Table of band gap and volume per atom for crystals that contain fluorine

The table holds calculated band gap and volume per atom for 16 crystals that contain fluorine. The method was SCAN, and the program was VASP.

| crystal | structure | band gap (eV) | volume per atom (Å³) |
|---|---|---|---|
| InH2F | P4/mmm | 0.0 | 14.957 |
| AgF | CsCl type | 0.0 | 13.056 |
| HgF2 | fluorite | 1.3 | 14.224 |
| Cs2PtF6 | P-3m1 | 3.3 | 18.291 |
| RbZn2BO3F2 | R32 | 4.0 | 15.815 |
| CsCdF3 | cubic perovskite | 4.0 | 17.898 |
| CaClF | P4/nmm | 6.3 | 17.039 |
| KF | rock salt | 6.9 | 18.563 |
| ScF3 | ReO3 type | 7.0 | 16.338 |
| CsHF2 | I4/mcm | 7.3 | 17.919 |
| NaF | rock salt | 7.4 | 11.757 |
| LaLuF6 | P2/m | 7.5 | 15.262 |
| YF3 | ReO3 type | 7.9 | 20.502 |
| CaF2 | fluorite | 7.9 | 13.263 |
| CsMgF3 | cubic perovskite | 8.0 | 14.534 |
| KHF2 | I4/mcm | 8.0 | 12.995 |

YF3 has the largest volume per atom in the table, 20.502 Å³. The smallest volume per atom belongs to NaF, with 11.757 Å³. In this table, knowing the volume per atom does not tell us much about the band gap. Compare AgF with KHF2. The volume per atom is almost equal, 13.056 Å³ and 12.995 Å³. But the band gap is 0.0 eV for AgF and 8.0 eV for KHF2.